**Films that contain phosphorus: band gap, mean nearest-neighbour distance and ionisation energy**

The following table collects band gap, mean nearest-neighbour distance and ionisation energy for 7 films that contain phosphorus. These are calculated values, obtained with PBEsol using VASP 6.6.1.

```
crystal          crystal structure                    film  band gap (eV)  mean nearest-neighbour distance (Å)  ionisation energy (eV)
Na3PS4(001)                  I-43m                  13.8 Å           2.40                                 2.34                     5.7
BP(110)                          –  10 Å, P at the surface           0.40                                 1.92                     5.6
Al2GaIn2P5(010)                 Cm                   6.0 Å           0.53                                 2.38                     5.5
InP(110)               zinc blende                   4.2 Å           1.70                                 2.48                     5.4
GaP(110)                         –   8 Å, P at the surface           1.11                                 2.33                     5.4
AlB3As2P2(010)                  Cm                   8.5 Å           0.37                                 2.03                     5.2
Ga2In3P5(100)                I-4m2                   6.0 Å           0.30                                 2.44                     5.1
```

There is a tendency in the table for the ionisation energy to be higher where the band gap is larger. InP(110) and BP(110) are one example that goes against this tendency. InP(110) has the larger band gap (1.70 eV against 0.40 eV), but its ionisation energy is lower: 5.4 eV against 5.6 eV. The band gap of Na3PS4(001), 2.40 eV, is the largest in the table, while that of Ga2In3P5(100), 0.30 eV, is the smallest.